### Calculated maximum atomic spin moment and density of states near the Fermi level for crystals that contain zinc

Here we look at 8 crystals that contain zinc. The table shows their maximum atomic spin moment and density of states near the Fermi level. We calculated these values with PBEsol, using FLEUR. The crystal structures were relaxed before these calculations. This was done with another method, PBE.

```
crystal,structure,max. spin moment of an atom (μB),DOS within 0.2 eV of the Fermi level (states/eV per atom)
SmZn2Pd2,I4/mmm,5.6,2.21
Mn6ZnGe,P4/mmm,2.0,1.27
ZnFeCo2,P4/mmm,2.7,0.77
Mn2ZnPd,P4/mmm,3.7,0.63
MnZn3,P-6m2,2.5,0.59
MnZn2Cu,P4/mmm,2.8,0.50
Mn2ZnAl4Ni,Pmmm,2.4,0.43
MnZnPd2,Pmmm,3.9,0.31
```

The maximum atomic spin moment does not rise or fall in any clear way with the density of states near the Fermi level. For these crystals, the two seem unrelated. The density of states near the Fermi level is highest for SmZn2Pd2. Its value is 2.21 states/eV per atom. The density of states near the Fermi level is lowest for MnZnPd2. Its value is 0.31 states/eV per atom.